A comparison of crystals that contain arsenic by bulk modulus, shear modulus and elastic constant C11

The table below lists the bulk modulus, shear modulus and elastic constant C11 of 17 crystals that contain arsenic, all of which I calculated with PET-OMAD-S in UPET.

| crystal | structure | bulk modulus (GPa) | shear modulus (GPa) | C11 (GPa) |
|---|---|---|---|---|
| Nb2BAs | P6_3/mmc | 180.9 | 112.51 | 283 |
| WAs | I4_1md | 212.1 | 74.24 | 304 |
| YCuAsP | P4/nmm | 103.7 | 58.69 | 198 |
| GaIr2As | P-6m2 | 193.1 | 47.51 | 213 |
| HgAs2O6 | P-31m | 132.2 | 42.41 | 287 |
| AlAs | Pa-3 | 66.8 | 38.28 | 114 |
| Al7As5P2 | R3m | 71.5 | 37.60 | 130 |
| Al7SbAs6 | R3m | 63.5 | 34.26 | 114 |
| CaMg2SbAs | P-3m1 | 44.4 | 30.44 | 87 |
| Li3As | P6_3/mmc | 34.5 | 30.02 | 88 |
| GaIn3As2P2 | P-4m2 | 61.8 | 29.36 | 108 |
| Li2PbAsN | P4/mmm | 60.4 | 27.10 | 99 |
| LuAl2InAs4 | P4/mmm | 75.9 | 27.07 | 118 |
| In6Sb4AsP | P3m1 | 45.7 | 21.41 | 78 |
| RbLaAsCl | R3m | 28.9 | 15.85 | 50 |
| Li6AsP | P4/mmm | 36.0 | 15.74 | 55 |
| KSnAs | P6_3mc | 26.6 | 15.34 | 51 |

As far as I can see, the elastic constant C11 tends to be higher where the bulk modulus is higher, with some exceptions. I noticed at least one case that does not fit. With 193.1 GPa, the bulk modulus of GaIr2As is higher than the 132.2 GPa of HgAs2O6, but the elastic constant C11 of GaIr2As is lower, at 213 GPa against 287 GPa. At the top of the range for elastic constant C11 is WAs with 304 GPa, and at the bottom is RbLaAsCl with 50 GPa.